Minimum direct gaps across a set of crystals that contain oxygen

The table below lists the minimum direct gaps of 12 crystals that contain oxygen, which I calculated with HSE03 in VASP. The geometries came from an earlier relaxation with r2SCAN. Unlike the other columns, the mean atomic mass came from the formula alone.

```
crystal	structure	minimum direct gap (eV)	mean atomic mass (u)
ScPO4	I4_1/amd	6.71	23.3
SiGeO4	P321	5.64	27.5
GeO2	P6_222	5.08	34.9
SnSiO4	Cc	4.81	35.1
TiO2	I4_1/amd	3.62	26.6
BaSrHfSnO6	P4/mmm	3.52	61.8
BaSrTi2O6	Cm	3.50	41.7
Bi2O3	R-3c	3.49	93.2
Hf2TiSiO8	Cmm2	3.45	46.7
BaSrPt2O6	P-6m2	3.42	71.1
SnO2	P4_2/nmc	2.50	50.2
PtSnO4	P2/m	1.27	63.0
```

Of all the crystals in the table, ScPO4 came out with the largest minimum direct gap, 6.71 eV, while PtSnO4 came out with the smallest minimum direct gap, 1.27 eV. Crystals with a higher mean atomic mass mostly had a smaller minimum direct gap. Bi2O3 and SnO2 did not fit this. The mean atomic mass of Bi2O3 was higher (93.2 u against 50.2 u), but its minimum direct gap was larger, 3.49 eV against 2.50 eV.